The table below lists the effective electron mass, elastic constant C33, Young's modulus and Poisson's ratio of 6 crystals of space group I-42m, calculated with PBEsol in Quantum ESPRESSO.

```
crystal    electron mass (mₑ)  C33 (GPa)  Young's modulus (GPa)  Poisson's ratio
MgCu2SiS4                0.23        102                  80.33           0.3423
Li2ZnSnS4                0.25         57                  49.38           0.3172
Al4AsP3                  0.30        122                 112.81           0.2722
Al2GaBN4                 0.38        345                 362.84           0.2376
Li3BiO4                  0.47         74                  66.05           0.3139
Rb2KTaO8                 1.44         42                  35.46           0.3187
```

Among these crystals, the Young's modulus is highest for Al2GaBN4 (362.84 GPa) and lowest for Rb2KTaO8 (35.46 GPa). In this set of crystals, the sequence by elastic constant C33 and the sequence by Young's modulus are the same throughout. Whether each of these crystals can actually be prepared is not determined by calculations of this type, and several exist only on paper.